## A comparison of density, effective hole mass and band gap among crystals that contain bromine

Here we give the density, effective hole mass and band gap for 10 crystals that contain bromine. These are calculated values, obtained with r2SCAN in GPAW.

\begin{tabular}{lrrrr}
\hline
crystal & structure & density (g/cm³) & hole mass (mₑ) & band gap (eV) \\
\hline
CsPbIBr2 & P4/mmm & 4.63 & 0.164 & 1.731 \\
SrCa2AsBr3 & P4/mmm & 3.62 & 0.386 & 1.733 \\
AuBr & I4\_1/amd & 7.77 & 0.576 & 2.284 \\
Li4Br3Cl & Pm-3m & 3.18 & 0.979 & 6.127 \\
NaBrO3 & R3m & 3.15 & 0.984 & 3.784 \\
NaBr & CsCl type & 3.40 & 0.995 & 3.790 \\
NaBr & rock salt & 3.24 & 1.056 & 4.981 \\
K2IBr & P4/mmm & 2.91 & 1.161 & 4.731 \\
KBr & rock salt & 2.75 & 1.410 & 5.080 \\
Cs2TeBr6 & Fm-3m & 4.28 & 1.718 & 2.249 \\
\hline
\end{tabular}

- Of all the crystals in the table, Li4Br3Cl has the largest band gap (6.127 eV) and CsPbIBr2 has the smallest band gap (1.731 eV).
- On the whole, the larger the band gap, the lower the density.
- The trend has exceptions. AuBr has a larger band gap than SrCa2AsBr3 (2.284 eV against 1.733 eV), yet its density, 7.77 g/cm³, is higher than that of SrCa2AsBr3, 3.62 g/cm³.
- With almost equal band gap, 2.284 eV for AuBr and 2.249 eV for Cs2TeBr6, the two crystals still differ clearly in density: 7.77 g/cm³ and 4.28 g/cm³.